Using GPAW 26.7.0 and PBEsol, we calculated the electron affinity and minimum direct gap of 9 films that contain sulfur, and the table that follows lists them for each crystal.

```
crystal         crystal structure    film  electron affinity (eV)  minimum direct gap (eV)
SnS2(110)                   I-42d   6.1 Å                     5.4                    1.169
TaCuS3(001)                  Pnma   5.8 Å                     5.1                    0.348
MgHg2SeS2(100)              I-4m2   8.4 Å                     4.6                    1.073
AlGaS3(010)                    Cm   3.6 Å                     4.2                    1.386
CaCdS2O8(010)                Amm2   3.5 Å                     4.1                    3.259
ScAgS2(11-20)                 R3m   7.4 Å                     4.0                    1.621
MgZnS2(11-20)                 R3m   7.8 Å                     3.4                    2.823
Na3PS4(001)                 I-43m  17.3 Å                     3.4                    2.304
Mg2SeS(010)                  Pmmn  16.0 Å                     3.1                    2.238
```

As for the minimum direct gap, the two ends of the range are marked by CaCdS2O8(010) with 3.259 eV and by TaCuS3(001) with 0.348 eV. If you plot the electron affinity against the minimum direct gap, most points follow a falling trend, so a larger minimum direct gap usually means a smaller electron affinity. Contrary to this tendency, CaCdS2O8(010) has a larger minimum direct gap than Mg2SeS(010) (3.259 eV against 2.238 eV), while its electron affinity is larger (4.1 eV against 3.1 eV).